# Comparing crystals of space group R-3c by minimum direct gap, formation energy and mean nearest-neighbour distance

For each of 8 crystals of space group R-3c, the table gives the minimum direct gap, formation energy and mean nearest-neighbour distance, computed with r2SCAN using the unnamed code.

| crystal | minimum direct gap (eV) | formation energy (eV/atom) | mean nearest-neighbour distance (Å) |
|---|---|---|---|
| NaBiO3 | 0.7 | -1.22 | 2.1371 |
| Mg3N2 | 1.8 | -0.86 | 2.0891 |
| In2O3 | 1.8 | -1.83 | 2.1299 |
| ScInO3 | 2.6 | -2.70 | 2.0521 |
| LiNbO3 | 3.1 | -2.77 | 1.9671 |
| LiTaO3 | 3.8 | -2.93 | 1.9676 |
| LuGaO3 | 4.7 | -2.88 | 1.9997 |
| LuAlO3 | 6.0 | -3.56 | 1.9435 |

On the whole, crystals with a larger minimum direct gap have a smaller mean nearest-neighbour distance, though the rule is not strict. The trend is not without exceptions. The minimum direct gap of LuGaO3 is larger than that of LiNbO3, 4.7 eV compared with 3.1 eV, but the mean nearest-neighbour distance of LuGaO3 is larger: 1.9997 Å against 1.9671 Å. For mean nearest-neighbour distance, NaBiO3 sits at the upper end of the table with 2.1371 Å and LuAlO3 at the lower end with 1.9435 Å.